### Minimum optical phonon frequency, longitudinal speed of sound and transverse speed of sound for a set of crystals of space group R-3m

We calculate the minimum optical phonon frequency, longitudinal speed of sound and transverse speed of sound of 20 crystals of space group R-3m. We use PET-OMat-S and run the calculations in UPET. The table below shows the results.

\begin{tabular}{lrrr}
\hline
crystal & min. optical phonon at Γ (cm⁻¹) & longitudinal speed of sound (km/s) & transverse speed of sound (km/s) \\
\hline
LaNdBi2 & 80 & 3.1 & 1.69 \\
Tl4C3 & -50 & 3.1 & 1.66 \\
La2Ag17 & 32 & 3.3 & 1.47 \\
Cu2SbBr & -50 & 3.5 & 1.63 \\
LiVSe2 & 140 & 3.9 & 1.87 \\
SrSnSe2 & 46 & 3.9 & 2.25 \\
Ta2SiC & 120 & 4.5 & 1.64 \\
FeRu & 109 & 5.0 & 3.10 \\
NbMn & 149 & 5.3 & 1.80 \\
Ni3Pd & 79 & 5.5 & 2.87 \\
Co2Ni4Pd & 61 & 5.6 & 3.10 \\
GaFe6Si & 133 & 5.6 & 2.86 \\
TiNbAl2Ru4 & 129 & 6.3 & 3.36 \\
CoNi4Si10 & 56 & 6.5 & 3.04 \\
LaNbC2 & 113 & 6.6 & 3.82 \\
Zr3Mo2N5 & 104 & 6.8 & 3.23 \\
Ga4InN5 & 82 & 6.8 & 3.99 \\
Hf3Si3N8 & -86 & 7.2 & 4.12 \\
NbCr4C5 & 52 & 8.0 & 4.60 \\
Al6InN7 & 93 & 9.7 & 5.80 \\
\hline
\end{tabular}

Compare the longitudinal speed of sound with the minimum optical phonon frequency. No clear trend links them in this set. At the top of the minimum optical phonon frequency scale stands NbMn, with 149 cm⁻¹. At the bottom stands Hf3Si3N8, with -86 cm⁻¹.

The table lists some phonon frequencies as negative numbers. These are imaginary frequencies written with a minus sign. They show that the structure is not stable as given.